## Computed density of states near the Fermi level and formation energy for a set of crystals that contain aluminium

This section reports the density of states near the Fermi level and formation energy of 13 crystals that contain aluminium. The values were calculated with CP2K, using optB88-vdW.

| crystal | structure | DOS within 0.2 eV of the Fermi level (states/eV per atom) | formation energy (eV/atom) |
|---|---|---|---|
| AlGaS3 | Imma | 0.119 | -0.884 |
| AlWS4 | Cmmm | 0.598 | -0.811 |
| Al2TeSe2 | R3m | 0.197 | -0.694 |
| Al2GaInSe6 | P-3m1 | 0.430 | -0.620 |
| Al2Ru | Cmcm | 0.422 | -0.595 |
| Sc2AlSb3 | P-6m2 | 0.310 | -0.562 |
| LaAl2 | cubic Laves | 0.651 | -0.522 |
| TiAlWC | P-3m1 | 0.358 | -0.446 |
| CaAl2 | cubic Laves | 0.476 | -0.406 |
| TiTaAl6 | C2/m | 0.324 | -0.375 |
| AlCuAgPt | Pmmm | 0.373 | -0.337 |
| Al3In2As3N2 | R3m | 0.089 | -0.324 |
| Al5AgWMo | P4/mmm | 0.191 | -0.052 |

The densities of states near the Fermi level range from 0.089 states/eV per atom for Al3In2As3N2 to 0.651 states/eV per atom for LaAl2. For the crystals listed here, the formation energy and the density of states near the Fermi level appear to be unrelated.